Outward shift of the neighbours, maximum shift of a host atom and defect formation energy of germanium vacancies: calculated values

For 14 germanium vacancies, the outward shift of the neighbours, maximum shift of a host atom and defect formation energy given here were obtained from calculations with MACE-MPA-0, performed in MACE 0.3.16.

| crystal | crystal structure | defect | mean outward shift of neighbours (Å) | max. shift of a host atom (Å) | defect formation energy (eV) |
|---|---|---|---|---|---|
| GeH | – | Ge vacancy, sheet, cell of 35 atoms | -2.00 | 2.23 | 1.043 |
| Si2GeC | R3m | Ge vacancy, cell of 27 atoms | -0.31 | 0.47 | -1.351 |
| Ge3SnTe3Se | Pm | Ge vacancy (site 2 of 3), cell of 31 atoms | 0.05 | 0.46 | -0.014 |
| Ge11C | P3m1 | Ge vacancy (site 11 of 11), cell of 35 atoms | -0.37 | 0.41 | 1.879 |
| Ge7C | P3m1 | Ge vacancy (site 5 of 7), cell of 31 atoms | -0.38 | 0.39 | 1.381 |
| Si3Ge6Sn | R3m | Ge vacancy (site 4 of 6), cell of 29 atoms | -0.35 | 0.39 | 2.285 |
| Ge2Sn4Te3Se3 | Pm | Ge vacancy (next to 1 Se and 5 Te), cell of 23 atoms | 0.03 | 0.36 | 0.128 |
| Ge | diamond | Ge vacancy, cell of 31 atoms | -0.35 | 0.35 | 1.771 |
| SiGe | zinc blende | Ge vacancy, cell of 31 atoms | -0.27 | 0.27 | 2.549 |
| Si5Ge3 | P3m1 | Ge vacancy (site 2 of 3), cell of 31 atoms | -0.20 | 0.26 | 2.819 |
| RhGe | P2_13 | Ge vacancy, cell of 31 atoms | -0.06 | 0.25 | 0.217 |
| ZnCu2GeS4 | I-42m | Ge vacancy, cell of 31 atoms | -0.11 | 0.22 | 2.855 |
| RuGe | P2_13 | Ge vacancy, cell of 31 atoms | -0.04 | 0.13 | 2.472 |
| FeGe | P6/mmm | Ge vacancy (site 1 of 2), cell of 35 atoms | 0.05 | 0.05 | 2.407 |

Among the crystals in the table, the Ge vacancy in GeH has the largest maximum shift of a host atom, at 2.23 Å, and the Ge vacancy in FeGe has the smallest maximum shift of a host atom, at 0.05 Å. A higher defect formation energy is, for the most part, accompanied by a smaller maximum shift of a host atom. The Ge vacancy in Si3Ge6Sn and the Ge vacancy in RhGe do not follow the tendency. The defect formation energy is 2.285 eV for the Ge vacancy in Si3Ge6Sn and 0.217 eV for the Ge vacancy in RhGe, so higher for the Ge vacancy in Si3Ge6Sn, while the maximum shift of a host atom of the Ge vacancy in Si3Ge6Sn (0.39 Å) is larger than that of the Ge vacancy in RhGe (0.25 Å). The defects are treated as neutral, and their energies refer to the exchange of atoms with the pure elements.